Listed below are 17 crystals of two elements with their volume per atom and density, as calculated with PBE+D4 in VASP. Mean atomic masses were taken from the composition given by each formula and were not part of the calculated results.

| crystal | structure | volume per atom (Å³) | mean atomic mass (u) | density (g/cm³) |
|---|---|---|---|---|
| WSi2 | P6_222 | 13.2 | 80.0 | 10.03 |
| HgTe | rock salt | 27.6 | 164.1 | 9.89 |
| BiS | CsCl type | 22.3 | 120.5 | 8.97 |
| TaSe2 | CdI2 type | 21.4 | 113.0 | 8.75 |
| TmS | rock salt | 20.9 | 100.5 | 8.00 |
| SnTe | CsCl type | 27.3 | 123.2 | 7.49 |
| SnSe | rock salt | 26.6 | 98.8 | 6.17 |
| AlNi | CsCl type | 11.7 | 42.8 | 6.08 |
| FeO | rock salt | 9.8 | 35.9 | 6.06 |
| AlFe | CsCl type | 11.5 | 41.4 | 5.97 |
| InAs | wurtzite | 28.6 | 94.9 | 5.52 |
| LiY3 | Fm-3m | 28.7 | 68.4 | 3.96 |
| AlN | wurtzite | 10.4 | 20.5 | 3.28 |
| KBr | rock salt | 36.0 | 59.5 | 2.74 |
| SiO2 | P4_32_12 | 13.5 | 20.0 | 2.46 |
| BN | Fmm2 | 8.9 | 12.4 | 2.31 |
| NaCl | rock salt | 22.3 | 29.2 | 2.17 |

Crystals with a higher mean atomic mass tended to have a higher density as well. The tendency did not hold for SnTe and WSi2. With a higher mean atomic mass (123.2 u against 80.0 u), SnTe nevertheless had the lower density of the two (7.49 g/cm³ against 10.03 g/cm³).

Despite having heavier atoms, SnTe was less dense than WSi2. Each atom took up 27.3 Å³, against 13.2 Å³ for WSi2, and this explained the result. No crystal in the table exceeded WSi2 in density, which came to 10.03 g/cm³, and none fell below NaCl, at 2.17 g/cm³.